This table collects density of states near the Fermi level and mean nearest-neighbour distance for 10 crystals of two elements, each calculated with vdW-DF-C09 in SIESTA 5.4.2.

| crystal | DOS within 0.2 eV of the Fermi level (states/eV per atom) | mean nearest-neighbour distance (Å) |
|---|---|---|
| SiC (NiAs type) | 0.125 | 2.05 |
| ScS (rock salt) | 0.503 | 2.58 |
| Ti5Ru3 (P4/mmm) | 0.696 | 2.63 |
| CrSb2 (Pnnm) | 0.625 | 2.68 |
| ZnAg (CsCl type) | 0.236 | 2.70 |
| In2Pd3 (R-3m) | 0.389 | 2.70 |
| InAg2 (P6_3/mmc) | 0.236 | 2.78 |
| ZrMo2 (cubic Laves) | 0.551 | 2.82 |
| CdAg (CsCl type) | 0.246 | 2.86 |
| InAg7 (Fm-3m) | 0.199 | 2.90 |

The largest mean nearest-neighbour distance in the table belongs to InAg7, at 2.90 Å, and the smallest to SiC, at 2.05 Å. The density of states near the Fermi level and the mean nearest-neighbour distance of these crystals vary independently, as far as the table shows.